Listed below are 14 crystals of 5 elements together with their effective hole masses, as calculated with LAK in VASP. All structures were first relaxed with PBEsol and then used as they were. The mean atomic mass column needs no calculation, since it is fixed by the formula of each crystal.

| crystal | mean atomic mass (u) | hole mass (mₑ) |
|---|---|---|
| CrH12IN4Cl2 (C2/m) | 15.9 | 3.4 |
| LiHfTiBiO6 (R3) | 53.8 | 2.4 |
| ZrHfTiSiO8 (Imm2) | 39.5 | 1.8 |
| AlInGeSnO6 (R3) | 42.9 | 1.6 |
| KSrHfBiO6 (P4_2/mmc) | 61.0 | 1.5 |
| BaSrZrTiO6 (Pmm2) | 46.0 | 1.4 |
| BaHfTiSnO6 (F-43m) | 57.8 | 0.9 |
| La8TeSe2SO8 (C2/m) | 77.8 | 0.9 |
| HfTiSn2Pb4O12 (I4mm) | 74.2 | 0.8 |
| MgCd3Te2SeS (Pmm2) | 91.0 | 0.6 |
| Li4Sc2BiSbS8 (P-1) | 44.1 | 0.5 |
| HfTiSnPbO6 (F-43m) | 64.8 | 0.5 |
| PtSnTeSeS2 (Pm) | 97.4 | 0.3 |
| Tl2CuAgSn4P8 (C2) | 81.4 | 0.1 |

Of the crystals in the table, CrH12IN4Cl2 has the largest effective hole mass, at 3.4 mₑ, and Tl2CuAgSn4P8 the smallest, at 0.1 mₑ. The mean atomic mass and the effective hole mass broadly run against each other: where the mean atomic mass is higher, the effective hole mass is usually smaller. Compare KSrHfBiO6 with Li4Sc2BiSbS8. Although KSrHfBiO6 has the higher mean atomic mass (61.0 u versus 44.1 u), its effective hole mass of 1.5 mₑ is larger than that of Li4Sc2BiSbS8, which is 0.5 mₑ. The 4 crystals that contain sulfur have a mean effective hole mass of 0.6 mₑ, the others one of 1.4 mₑ.